Calculated degree of spin polarisation near the Fermi level and maximum atomic spin moment for crystals of space group P4/mmm

This file holds degree of spin polarisation near the Fermi level and maximum atomic spin moment for 12 crystals of space group P4/mmm. The values come from WC calculations run in GPAW. Structure relaxation was done with PBEsol prior to the calculations listed here. Note on mean atomic mass: it is derived from the formula alone.

```
crystal,mean atomic mass (u),degree of spin polarisation (%),max. spin moment of an atom (μB)
Fe2CoNi,57.3,75,2.66
AlCo2Cu,52.1,73,0.62
GaCo4Ni3,60.2,64,1.53
Fe5Co2NiPt2,84.6,51,2.70
Mn6InSnC2,58.7,41,1.22
GaFe3Co4,59.1,37,2.74
TaVP2,73.5,33,0.95
Ba2CeMoS6,70.3,28,0.82
TaVN2,65.0,24,0.69
HfRuSn2O6,61.3,8,0.59
Ti3Co,50.6,5,0.38
CoNiW2,121.3,0,0.34
```

As a rule of thumb, a larger maximum atomic spin moment comes with a higher degree of spin polarisation near the Fermi level in this table. Some crystals do not follow it. Compare GaFe3Co4 and AlCo2Cu. GaFe3Co4 has the larger maximum atomic spin moment, 2.74 μB against 0.62 μB. But its degree of spin polarisation near the Fermi level is lower, 37 % against 73 %. Of the crystals listed, 3 contain iron. On average their maximum atomic spin moment is 2.70 μB. The other crystals average 0.79 μB. The maximum atomic spin moment is largest for GaFe3Co4 and smallest for CoNiW2. The values are 2.74 μB and 0.34 μB.